The table lists 9 crystals of space group Pmm2. For each one it gives the mean nearest-neighbour distance, density and formation energy. All values were calculated with PET-OMat-S in UPET 0.3.1.

| crystal | mean nearest-neighbour distance (Å) | density (g/cm³) | formation energy (eV/atom) |
|---|---|---|---|
| Ga2InAuSb4 | 2.713 | 6.18 | -0.049 |
| MnFeNi5Pt | 2.515 | 10.49 | -0.156 |
| AlInAsP | 2.475 | 4.14 | -0.374 |
| Co3Au3Sn2 | 2.662 | 12.59 | 0.173 |
| SnPbSeS | 2.893 | 6.42 | -0.482 |
| In3Ni2Cu2Sn | 2.603 | 8.48 | -0.025 |
| Ti2NbAl3Co2 | 2.593 | 5.50 | -0.360 |
| VMo3P4 | 2.425 | 6.77 | -0.715 |
| NiRu | 2.525 | 10.74 | 0.101 |

Compare the formation energy and density columns. Mostly, where the formation energy is higher, the density is higher too. Not all crystals follow it. Ti2NbAl3Co2 has a higher formation energy than VMo3P4, -0.360 eV/atom versus -0.715 eV/atom. Its density, however, is lower: 5.50 g/cm³ versus 6.77 g/cm³. VMo3P4 has the lowest formation energy of all entries. Co3Au3Sn2 has the highest formation energy. The mean formation energy is -0.027 eV/atom for the 3 crystals that contain nickel. It is -0.301 eV/atom for the remaining crystals.